The transverse speed of sound and maximum atomic spin moment shown for these 7 crystals that contain iron are calculated values, obtained with BEEF-vdW in VASP.

```
crystal,structure,transverse speed of sound (km/s),max. spin moment of an atom (μB)
AlFe,CsCl type,4.116,0.71
Fe2CoGe,F-43m,3.016,2.67
Fe2CoSn,F-43m,2.587,2.74
GaFeCo2,Heusler,3.175,2.78
Fe2CoPb,F-43m,1.879,2.79
InFeCo2,Heusler,2.638,2.85
FeCo2Pb,Heusler,1.969,3.00
```

As a rule, though not without exceptions, the maximum atomic spin moment is smaller where the transverse speed of sound is higher. One pair that goes against it is GaFeCo2 and Fe2CoGe. Although GaFeCo2 has the higher transverse speed of sound, 3.175 km/s compared with 3.016 km/s, its maximum atomic spin moment of 2.78 μB is larger than the 2.67 μB of Fe2CoGe. Replacing one element, step by step, by the one below it in the same group lowers the transverse speed of sound throughout: Fe2CoGe 3.016 km/s, Fe2CoSn 2.587 km/s, Fe2CoPb 1.879 km/s.